### A table of crystals of three elements with their densities

We calculated the densities of 14 crystals of three elements with rev-vdW-DF2 in VASP 6.6.1, and the table collects the results. The mean atomic mass needs no calculation beyond the formula itself.

```
crystal                density (g/cm³)  mean atomic mass (u)
H2SO4 (P2_12_12_1)                2.26                  14.0
ScHO2 (P6_3/mmc)                  3.21                  19.5
AlBAs2 (Pmma)                     3.61                  46.9
Zn3CdS4 (P4mm)                    4.29                  54.6
MgGe3O4 (I4mm)                    4.38                  38.3
TiPbS3 (R3m)                      5.29                  70.2
SiSbI (P3m1)                      5.29                  92.2
CuSn3O4 (Fmm2)                    5.75                  60.5
GeSn3C2 (P3m1)                    6.26                  75.5
PbSnS2 (C2/m)                     6.36                  97.5
GeSn3O4 (P4/mmm)                  6.46                  61.6
Pb2Bi2Te5 (P-3m1)                 7.69                 163.4
InNiSb (half-Heusler)             8.01                  98.4
Bi2SeO2 (I4/mmm)                  9.38                 105.8
```

The density ranges from 2.26 g/cm³ for H2SO4 to 9.38 g/cm³ for Bi2SeO2. The mean atomic mass and the density tend to rise together: a higher mean atomic mass usually means a higher density. For SiSbI and GeSn3O4, the mean atomic mass is 92.2 u and 61.6 u, and the density is 5.29 g/cm³ and 6.46 g/cm³. Here the crystal with the higher mean atomic mass has the lower density, against the tendency. Although the atoms of SiSbI are heavier, it is the less dense of the two. Its atoms take up more room: the volume per atom is 28.930 Å³, against 15.838 Å³ for GeSn3O4. Density is mean atomic mass over volume per atom, so the volume difference outweighs the mass difference.